## Table of densities of states near the Fermi level for crystals that contain indium

Below are densities of states near the Fermi level of 10 crystals that contain indium. We calculated them with Quantum ESPRESSO at the PBE+D3 level. Before these calculations, all structures had been relaxed with PBEsol. Note on the mass column: these values come from the formulas, not from the calculations.

| crystal | structure | DOS within 0.2 eV of the Fermi level (states/eV per atom) | mean atomic mass (u) |
|---|---|---|---|
| ZnInAs | half-Heusler | 0.32 | 85 |
| Al2In2AsN5 | R3m | 0.09 | 43 |
| InAuTe2 | R-3m | 0.55 | 142 |
| InCuTe2 | R-3m | 0.59 | 108 |
| AlIn2Sb2As | P3m1 | 0.04 | 96 |
| AlInSbN | P3m1 | 0.23 | 69 |
| AgInTe2 | R-3m | 0.53 | 119 |
| SrAl2In2 | Imm2 | 0.25 | 74 |
| Ga3InAsN3 | P3m1 | 0.12 | 55 |
| InBSbN | R3m | 0.13 | 65 |

Of all entries, InCuTe2 has the highest density of states near the Fermi level, 0.59 states/eV per atom. AlIn2Sb2As has the lowest one, 0.04 states/eV per atom. Where the density of states near the Fermi level is higher, the mean atomic mass is usually higher too.

Compare AlInSbN (density of states near the Fermi level 0.23 states/eV per atom, mean atomic mass 69 u) with AlIn2Sb2As (density of states near the Fermi level 0.04 states/eV per atom, mean atomic mass 96 u). Here the crystal with the higher density of states near the Fermi level has the lower mean atomic mass. The mean density of states near the Fermi level is 0.56 states/eV per atom for the 3 crystals that contain tellurium. It is 0.17 states/eV per atom for all other entries.